For this part of the work we calculated the ionisation energy and mean nearest-neighbour distance of 6 films with (100) faces, using PBEsol as implemented in VASP, and the results are collected in the table below.

```
crystal          crystal structure    film  ionisation energy (eV)  mean nearest-neighbour distance (Å)
Mg2HgTe2Se(100)               Imm2   4.5 Å                     5.6                               2.6505
TiO2(100)                 I4_1/amd   5.7 Å                     6.9                               1.8561
Al2GaN3(100)                Cmc2_1   4.7 Å                     5.5                               1.8330
Ga2In3P5(100)                   C2  18.0 Å                     4.7                               2.4186
Mg4ZnO5(100)                  C2/m  12.9 Å                     4.3                               2.0000
AlIn2SbP2(100)                Imm2   6.3 Å                     4.9                               2.5074
```

We see no clear relation between the mean nearest-neighbour distance and the ionisation energy in this table. The ionisation energy ranges from 4.3 eV for Mg4ZnO5(100) up to 6.9 eV for TiO2(100). The ionisation energy of TiO2(100) and of Al2GaN3(100) differs clearly (6.9 eV and 5.5 eV) even though their mean nearest-neighbour distance is nearly identical (1.8561 Å and 1.8330 Å).